## Point defects in crystals that contain carbon and their calculated maximum shift of a host atom and outward shift of the neighbours

The following table holds calculated values. It gives the maximum shift of a host atom and outward shift of the neighbours for 10 point defects in crystals that contain carbon. The calculations used MACE-MPA-0 in MACE.

```
crystal  crystal structure                                             defect  max. shift of a host atom (Å)  mean outward shift of neighbours (Å)
Si3SnC4              P-43m                 C-on-Si antisite, cell of 32 atoms                          0.235                                -0.235
Ti2SnC            P6_3/mmc                Ti-on-Sn antisite, cell of 32 atoms                          0.044                                -0.009
Nb2AsC            P6_3/mmc                       Nb vacancy, cell of 31 atoms                          0.082                                 0.036
Ta2C             CdI2 type                       Ta vacancy, cell of 26 atoms                          0.061                                 0.056
B4C                   R-3m  B vacancy (next to 5 B and 1 C), cell of 29 atoms                          0.298                                 0.064
Nb2CN                 R-3m                       Nb vacancy, cell of 27 atoms                          0.137                                 0.076
Al2CS                 R-3m                        S vacancy, cell of 27 atoms                          0.097                                 0.089
TiSi4C5               P3m1         Si vacancy (site 1 of 4), cell of 39 atoms                          1.227                                 0.222
Si3GeC2               Pmm2         Si vacancy (site 3 of 4), cell of 23 atoms                          0.332                                 0.242
TaSiC2                P3m1         Si vacancy (site 3 of 3), cell of 35 atoms                          0.461                                 0.414
```

- Where the outward shift of the neighbours is larger, the maximum shift of a host atom is usually larger too.
- The Ta vacancy in Ta2C and the C-on-Si antisite in Si3SnC4 go against this tendency. The outward shift of the neighbours of the Ta vacancy in Ta2C is larger, at 0.056 Å against -0.235 Å. Yet its maximum shift of a host atom is smaller, at 0.061 Å against 0.235 Å.
- The largest maximum shift of a host atom belongs to the Si vacancy in TiSi4C5. The smallest maximum shift of a host atom belongs to the Ti-on-Sn antisite in Ti2SnC.
- Of the crystals in the table, 4 contain silicon. For these, the maximum shift of a host atom averages 0.564 Å. For the rest, it averages 0.120 Å.